# Mean nearest-neighbour distance, density and density of states near the Fermi level of crystals of space group P-62m

Below are mean nearest-neighbour distance, density and density of states near the Fermi level of 6 crystals of space group P-62m. The values come from HSE06 calculations run in the unnamed code. Atomic masses were taken from the formulas. They are not calculation output.

```
crystal	mean atomic mass (u)	mean nearest-neighbour distance (Å)	density (g/cm³)	DOS within 0.2 eV of the Fermi level (states/eV per atom)
W6Si2Ge	137	2.5642	15.398	0.36
Rh5Mo	102	2.6572	12.370	0.69
Pd2Si	80	2.4607	9.538	0.16
Mo6Si2Ge	78	2.5472	8.905	0.39
Zr3Al3Ag2Pd	75	2.6782	6.822	0.34
Al2Pd	53	2.6026	5.894	0.28
```

Of all entries, W6Si2Ge shows the highest density (15.398 g/cm³) and Al2Pd the lowest (5.894 g/cm³). No crystal changes place when the sort key is switched from mean atomic mass to density. Mean density: 7.418 g/cm³ for the 3 crystals that contain palladium, 12.224 g/cm³ for the rest.